The table lists density of states near the Fermi level and lattice parameter c for 12 crystals of the WC type. All values were calculated with LDA in VASP 6.6.1.

| crystal | DOS within 0.2 eV of the Fermi level (states/eV per atom) | c (Å) |
|---|---|---|
| RuW | 0.78 | 4.40 |
| DyY | 5.87 | 5.50 |
| NbN | 0.12 | 2.84 |
| WC | 0.15 | 2.82 |
| PbC | 0.54 | 3.17 |
| BeAl | 0.39 | 3.93 |
| CuRh | 1.38 | 4.22 |
| NbAs | 0.21 | 3.45 |
| NbCu | 0.77 | 4.57 |
| NbP | 0.26 | 3.32 |
| TiCo | 1.32 | 3.72 |
| CuMo | 0.71 | 4.46 |

For DyY the lattice parameter c is 5.50 Å, the largest value here. For WC it is 2.82 Å, the smallest value. A higher density of states near the Fermi level tends to go with a larger lattice parameter c. This is a tendency, not a strict rule.

CuRh and NbCu go against this tendency. CuRh has the higher density of states near the Fermi level of the two (1.38 states/eV per atom against 0.77 states/eV per atom). Yet its lattice parameter c is smaller: 4.22 Å against 4.57 Å. Consider NbN 2.84 Å, NbP 3.32 Å, NbAs 3.45 Å. Only one element differs, moving down a group, and the lattice parameter c rises throughout. Mean lattice parameter c: 4.42 Å for the 3 crystals that contain copper, 3.68 Å for the rest.